The table lists the calculated shear modulus, transverse speed of sound and volume per atom of 12 crystals of four elements, obtained with SevenNet-0 in SevenNet 0.13.0. Mean atomic masses are taken from the formulas, not from the calculations.

<table>
<tr><th>crystal</th><th>shear modulus (GPa)</th><th>transverse speed of sound (km/s)</th><th>volume per atom (Å³)</th><th>mean atomic mass (u)</th></tr>
<tr><td>SrZnSi2O6 (C2/c)</td><td>50.8</td><td>3.49</td><td>12.127</td><td>30.5</td></tr>
<tr><td>LaTaSi2O8 (I-4m2)</td><td>60.5</td><td>3.23</td><td>12.051</td><td>42.0</td></tr>
<tr><td>Ba2SrTi3O9 (P-3m1)</td><td>97.8</td><td>4.18</td><td>12.851</td><td>43.3</td></tr>
<tr><td>K2CuAuO4 (Amm2)</td><td>15.8</td><td>1.92</td><td>19.357</td><td>50.3</td></tr>
<tr><td>BaCaSn2O6 (Amm2)</td><td>70.8</td><td>3.43</td><td>14.091</td><td>51.1</td></tr>
<tr><td>Cs2Sc2SO3 (R-3m)</td><td>9.5</td><td>1.70</td><td>27.615</td><td>54.5</td></tr>
<tr><td>Mn2Fe3Ni4Pd (P4mm)</td><td>56.4</td><td>2.57</td><td>11.998</td><td>61.9</td></tr>
<tr><td>Ca3Ag3As2P (P-62m)</td><td>22.0</td><td>2.02</td><td>21.293</td><td>69.4</td></tr>
<tr><td>Ta2NbVN4 (Amm2)</td><td>133.6</td><td>3.49</td><td>10.640</td><td>70.2</td></tr>
<tr><td>TaNbSiC (R3m)</td><td>64.4</td><td>2.65</td><td>14.239</td><td>78.5</td></tr>
<tr><td>TiPtSiGe (Pm)</td><td>31.8</td><td>1.91</td><td>16.389</td><td>85.9</td></tr>
<tr><td>CsK3Ag2Bi2 (Pm)</td><td>5.8</td><td>1.11</td><td>39.142</td><td>110.5</td></tr>
</table>

The crystals with a higher transverse speed of sound mostly also have a higher shear modulus. One exception is SrZnSi2O6, whose transverse speed of sound (3.49 km/s) is higher than that of TaNbSiC (2.65 km/s) while its shear modulus (50.8 GPa) is lower than that of TaNbSiC (64.4 GPa).